## Table: volume per atom and band gap of crystals that contain gallium

Here are volume per atom and band gap for 7 crystals that contain gallium. None of these are measured. They were calculated with vdW-DF3-opt1 in Quantum ESPRESSO 7.5.

| crystal | structure | volume per atom (Å³) | band gap (eV) |
|---|---|---|---|
| ScGaIn2O6 | P-6m2 | 12.209 | 1.8 |
| GaAlAs2 | I-42d | 22.978 | 1.0 |
| GaSe | R3m | 24.294 | 0.7 |
| AlGa3Bi3N | Pmm2 | 25.142 | 0.0 |
| GaInSbAs | Pmc2_1 | 28.560 | 0.0 |
| AlGa3Bi3P | Pmm2 | 28.673 | 0.0 |
| AlGa3Bi3As | Pmm2 | 29.420 | 0.0 |

The largest volume per atom in the table belongs to AlGa3Bi3As. The smallest belongs to ScGaIn2O6. Compare band gap and volume per atom. In most cases, the crystal with the larger band gap has the smaller volume per atom. Split the table in two. The 3 crystals that contain bismuth have a mean volume per atom of 27.745 Å³. The rest have a mean of 22.010 Å³. The volume per atom rises down the group in AlGa3Bi3N 25.142 Å³, AlGa3Bi3P 28.673 Å³, AlGa3Bi3As 29.420 Å³. There is no step where it falls.